The table below lists the mean nearest-neighbour distance, work function and density of states near the Fermi level of 8 films with (001) faces that contain silicon, all calculated with PBE in Quantum ESPRESSO.

```
crystal        crystal structure                     film  mean nearest-neighbour distance (Å)  work function (eV)  DOS within 0.2 eV of the Fermi level (states/eV per atom)
CoNi2Si6(001)               Immm                    5.7 Å                                2.320                5.04                                                      0.506
CaSi(001)                      –   8 Å, Ca at the surface                                2.745                3.45                                                      0.494
PtIrSi2(001)              P2_1/m                    6.1 Å                                2.396                4.43                                                      0.386
MnSi(001)                  P2_13                    4.5 Å                                2.359                4.43                                                      0.634
TiSi2(001)                  Cmcm                    7.2 Å                                2.466                4.44                                                      0.458
SrCaSi2(001)                   –   8 Å, Sr at the surface                                2.754                2.81                                                      0.480
WSi2(001)                      –  12 Å, Si at the surface                                2.574                4.48                                                      0.529
SrPtSi(001)                P2_13                    9.8 Å                                2.590                3.34                                                      0.537
```

- Of all the crystals in the table, CoNi2Si6(001) has the largest work function, 5.04 eV, and SrCaSi2(001) the smallest, 2.81 eV.
- The work function tends to run against the mean nearest-neighbour distance. Crystals whose mean nearest-neighbour distance is larger mostly show a smaller work function, though not in every case.
- One departure from the rule is found in WSi2(001), whose mean nearest-neighbour distance of 2.574 Å is larger than the 2.359 Å of MnSi(001), while its work function of 4.48 eV is larger than the 4.43 eV of MnSi(001).
- WSi2(001) and SrPtSi(001) have nearly the same mean nearest-neighbour distance, 2.574 Å and 2.590 Å, but clearly different work function: 4.48 eV for WSi2(001) and 3.34 eV for SrPtSi(001).